## Films that contain copper compared by mean nearest-neighbour distance and surface energy

This table gives calculated values of the mean nearest-neighbour distance and surface energy for 18 films that contain copper, obtained with MACE-MPA-0 in MACE.

| crystal | crystal structure | film | mean nearest-neighbour distance (Å) | surface energy (J/m²) |
|---|---|---|---|---|
| Cu2PS4(100) | I-42m | 13.3 Å | 2.1150 | 0.20 |
| GaCuTe2(110) | I-42d | 4.2 Å | 2.5544 | 0.27 |
| AlCuSe2(110) | I-42d | 3.9 Å | 2.3518 | 0.34 |
| HfCu2Se3(110) | C2/m | 11.2 Å | 2.4339 | 0.45 |
| NbCuO3(100) | C2/m | 7.6 Å | 1.8640 | 0.48 |
| AlCu2Au(110) | Pmmm | 8.8 Å | 2.6009 | 0.83 |
| MgTiCu2O4(010) | C2/m | 7.6 Å | 1.8681 | 0.94 |
| Nd2CuO4(100) | I4/mmm | 3.9 Å | 2.1154 | 0.94 |
| Ni3Cu2Sn2(001) | C2/m | 9.7 Å | 2.4459 | 1.02 |
| AlNiCu2(11-20) | R-3m | 7.8 Å | 2.4689 | 1.38 |
| CuRh2(101) | I4/mcm | 3.7 Å | 2.5140 | 1.41 |
| Cu5Pt(100) | C2/m | 10.5 Å | 2.5466 | 1.45 |
| AlCo2Cu(001) | C2/c | 8.3 Å | 2.4378 | 1.53 |
| Co3Cu2(001) | Immm | 6.3 Å | 2.4898 | 1.57 |
| AlIn2Cu3O6(100) | C2/m | 7.0 Å | 1.8774 | 1.59 |
| AlCoCu(100) | I4mm | 5.7 Å | 2.4316 | 1.97 |
| Co3Cu(100) | I4/mmm | 5.2 Å | 2.4690 | 2.19 |
| Al3Cu2AgO6(100) | C2/m | 12.9 Å | 1.8726 | 2.28 |

In this set of crystals, mean nearest-neighbour distance and surface energy appear to be unrelated. The 4 crystals that contain cobalt have a mean surface energy of 1.81 J/m². For the others the mean is 0.97 J/m². With mean nearest-neighbour distances of 2.4339 Å and 2.4378 Å, HfCu2Se3(110) and AlCo2Cu(001) are almost equal in mean nearest-neighbour distance. Their surface energies, 0.45 J/m² and 1.53 J/m², are not.